**Longitudinal speed of sound and mean nearest-neighbour distance of crystals that contain indium**

The longitudinal speed of sound and mean nearest-neighbour distance tabulated here were calculated for 12 crystals that contain indium. The calculations used PET-OMAD-S and were run in UPET.

| crystal | structure | longitudinal speed of sound (km/s) | mean nearest-neighbour distance (Å) |
|---|---|---|---|
| AlIn3N4 | P3m1 | 5.9 | 2.052 |
| Ga3InAsN3 | P3m1 | 5.4 | 2.036 |
| ScInN2 | I4_1/amd | 7.0 | 2.227 |
| InPt5P | P4/mmm | 4.2 | 2.530 |
| Al2GaInN4 | Pm | 7.6 | 1.924 |
| In5As2P3 | R3m | 4.4 | 2.568 |
| AlInB4Sb6 | Cm | 4.6 | 2.346 |
| Al3InP4 | Pm | 6.4 | 2.383 |
| Lu3InN | Pm-3m | 4.1 | 2.509 |
| In2Pt8P | P4/mmm | 4.1 | 2.629 |
| In2Au2Te3S | C2 | 2.8 | 2.547 |
| Ba3In2O5F2 | I4/mmm | 4.7 | 2.340 |

There is a general tendency for the mean nearest-neighbour distance to be smaller where the longitudinal speed of sound is higher, although the pattern is not strict. One departure from the trend involves In5As2P3 and Lu3InN. The longitudinal speed of sound is 4.4 km/s for In5As2P3 and 4.1 km/s for Lu3InN, whereas the mean nearest-neighbour distance is 2.568 Å and 2.509 Å respectively, so the mean nearest-neighbour distance of In5As2P3 is larger despite its higher longitudinal speed of sound.